This table covers 10 crystals of space group Fd-3m. It gives their Young's modulus and transverse speed of sound, calculated with PBE. The program was the unnamed code.

| crystal | Young's modulus (GPa) | transverse speed of sound (km/s) |
|---|---|---|
| AgPO3 | 218.12 | 3.658 |
| TiO2 | 49.41 | 3.125 |
| Si3N4 | 580.13 | 7.927 |
| CsSe2O6 | 195.70 | 3.952 |
| TiNbN2 | 395.64 | 4.751 |
| AgNbO3 | 131.06 | 2.960 |
| Co | 213.70 | 3.097 |
| SnSe2 | 47.19 | 1.870 |
| TaAgO3 | 153.62 | 2.777 |
| AgSbO3 | 157.44 | 3.067 |

As a rule, the transverse speed of sound is higher where the Young's modulus is higher. The rule is not strict. Not every pair fits. For TaAgO3 the Young's modulus is 153.62 GPa and the transverse speed of sound is 2.777 km/s. For TiO2 they are 49.41 GPa and 3.125 km/s. The transverse speed of sound of TaAgO3 is lower, although its Young's modulus is higher. The highest Young's modulus belongs to Si3N4, at 580.13 GPa. The lowest Young's modulus belongs to SnSe2, at 47.19 GPa. Of the crystals listed, 6 contain oxygen. Mean Young's modulus: 150.89 GPa. Mean for the remainder: 309.16 GPa.